### Calculated Debye temperature, density and Young's modulus for crystals that contain selenium

The following table gives calculated Debye temperature, density and Young's modulus for 9 crystals that contain selenium. The calculations used r2SCAN and were carried out with VASP 6.6.1.

```
crystal,structure,elastic Debye temperature (K),density (g/cm³),Young's modulus (GPa)
Hg2TeSe,R3m,137.1,7.74,36
MnBeSe2,P-4m2,304.1,4.35,73
InCuSeS,Pmm2,256.9,5.26,67
LuTlSe2,R-3m,198.7,7.94,66
CaSnSe2,P4/mmm,275.4,4.90,77
CdHg4Se5,Imm2,149.0,7.36,38
Al2CuAuSe4,I-4,205.6,5.73,48
Cd4SeS3,P-43m,206.8,4.93,45
GaAgHg2Se4,I-42m,168.9,6.82,43
```

- The density ranges from 4.35 g/cm³ for MnBeSe2 to 7.94 g/cm³ for LuTlSe2.
- A higher Debye temperature goes, for most of the crystals, with a lower density.
- The tendency does not hold for LuTlSe2 and CdHg4Se5. Although the Debye temperature of LuTlSe2 is higher (198.7 K compared with 149.0 K), its density, 7.94 g/cm³, is higher than that of CdHg4Se5, 7.36 g/cm³.
- The 3 crystals that contain mercury have a mean density of 7.31 g/cm³, compared with 5.52 g/cm³ for the others.